For 9 crystals that contain oxygen, we calculated the band gaps with rSCAN, using Quantum ESPRESSO. The results are collected in the table. Note the two steps: the structures were relaxed with r2SCAN, and the properties were calculated afterwards with a different method. The mean atomic mass in the table is not a result of the calculations. It follows directly from the chemical formula.

| crystal | structure | mean atomic mass (u) | band gap (eV) |
|---|---|---|---|
| Y2Si2O7 | C2/m | 31.45 | 5.36 |
| TaNbO5 | I4mm | 50.55 | 1.60 |
| MgTi2ZnO6 | C2/c | 28.14 | 4.08 |
| CaTiO3 | P4mm | 27.19 | 2.74 |
| Ba3SrTa2O9 | P6_3/mmc | 67.03 | 4.17 |
| CsO2 | I4/mmm | 54.97 | 0.00 |
| LaYTaNbO8 | C2 | 52.47 | 4.19 |
| Ta2O5 | Pbam | 63.13 | 3.13 |
| ScNbO4 | Cmmm | 33.64 | 2.57 |

No clear connection between the mean atomic mass and the band gap can be seen in this table.